## Minimum optical phonon frequency and volume per atom of crystals that contain titanium

For 7 crystals that contain titanium, the table gives the minimum optical phonon frequency and volume per atom. These are calculated values, obtained with PBEsol in the unnamed code. The mean atomic mass is not a result of the calculations. It follows directly from the formula of each crystal.

```
crystal  structure  mean atomic mass (u)  min. optical phonon at Γ (cm⁻¹)  volume per atom (Å³)
Ti2VCN2       I4mm                    31                            213.5                 9.182
HfTiN2      P4/nmm                    64                            116.9                10.500
Ti4CN2      I4/mmm                    33                            239.2                10.765
Ti2WSi2     P4/mbm                    67                             92.0                14.423
TiNb2C    P6_3/mmc                    61                            -73.3                14.741
Ti7Ir         Pm-3                    66                             86.8                15.821
ZrTiGe      I4/mmm                    71                            105.0                17.812
```

The volume per atom ranges from 9.182 Å³ for Ti2VCN2 up to 17.812 Å³ for ZrTiGe. As a rule of thumb, a larger volume per atom goes with a higher mean atomic mass in this table, with some exceptions. Ti4CN2 and HfTiN2 go against this. Although Ti4CN2 has the larger volume per atom of the two (10.765 Å³ and 10.500 Å³), its mean atomic mass of 33 u is lower than the 64 u of HfTiN2. Splitting the table in two, we find a mean volume per atom of 10.149 Å³ for the 3 crystals that contain nitrogen and of 15.699 Å³ for the rest. When you read the phonon frequencies below, look first for negative numbers. By convention these denote imaginary frequencies, which show that the structure in this form is not stable.